Please find below the density of states near the Fermi level and Fermi velocity of 15 crystals of two elements, which I calculated with LDA in Quantum ESPRESSO 7.5. The calculations used crystal structures that had previously been relaxed with PBE. Unlike the other columns, the mean atomic mass is taken from the formula rather than from the calculations.

```
crystal    structure  DOS within 0.2 eV of the Fermi level (states/eV per atom)  mean atomic mass (u)  mean Fermi velocity (×10⁵ m/s)
HfIr3     Cu3Au type                                                       0.72                 188.8                           4.870
ZrIr3     Cu3Au type                                                       0.72                 167.0                           4.993
CoPt          P4/mmm                                                       1.20                 127.0                           3.698
TaMo2           Fmmm                                                       0.53                 124.3                           7.359
PtSi     zinc blende                                                       0.41                 111.6                           9.457
HfAl         WC type                                                       1.11                 102.7                           3.726
ZrCd          P4/nmm                                                       0.73                 101.8                           4.030
Al2Pt         I4/mmm                                                       0.24                  83.0                           9.697
Fe3Sn          Fm-3m                                                       0.90                  71.6                           3.259
Mo2N            R-3m                                                       0.58                  68.6                           3.993
ZrSi            Cmcm                                                       0.28                  59.7                           4.793
ZrSi            Cmmm                                                       0.48                  59.7                           4.273
AlFe3          Fm-3m                                                       0.89                  48.6                           2.491
VSi             Cmmm                                                       0.74                  39.5                           4.431
NiSi2       fluorite                                                       0.30                  38.3                           6.978
```

Crystals with a higher Fermi velocity tend, on the whole, to have a lower density of states near the Fermi level. This does not hold for TaMo2 and ZrSi (Cmcm). The Fermi velocity of TaMo2 is higher, at 7.359 ×10⁵ m/s against 4.793 ×10⁵ m/s, but its density of states near the Fermi level is higher, at 0.53 states/eV per atom against 0.28 states/eV per atom.

Another exception is ZrIr3, whose Fermi velocity of 4.993 ×10⁵ m/s is higher than that of ZrSi (Cmmm) (4.273 ×10⁵ m/s), while its density of states near the Fermi level (0.72 states/eV per atom) is nonetheless higher than the value for ZrSi (Cmmm) (0.48 states/eV per atom). The density of states near the Fermi level ranges from 0.24 states/eV per atom for Al2Pt to 1.20 states/eV per atom for CoPt. The mean density of states near the Fermi level is 0.44 states/eV per atom for the 5 crystals that contain silicon, against 0.76 states/eV per atom for the rest. For HfIr3 and ZrSi (Cmcm), the Fermi velocity hardly differs (4.870 ×10⁵ m/s against 4.793 ×10⁵ m/s), while the density of states near the Fermi level differs clearly (0.72 states/eV per atom against 0.28 states/eV per atom).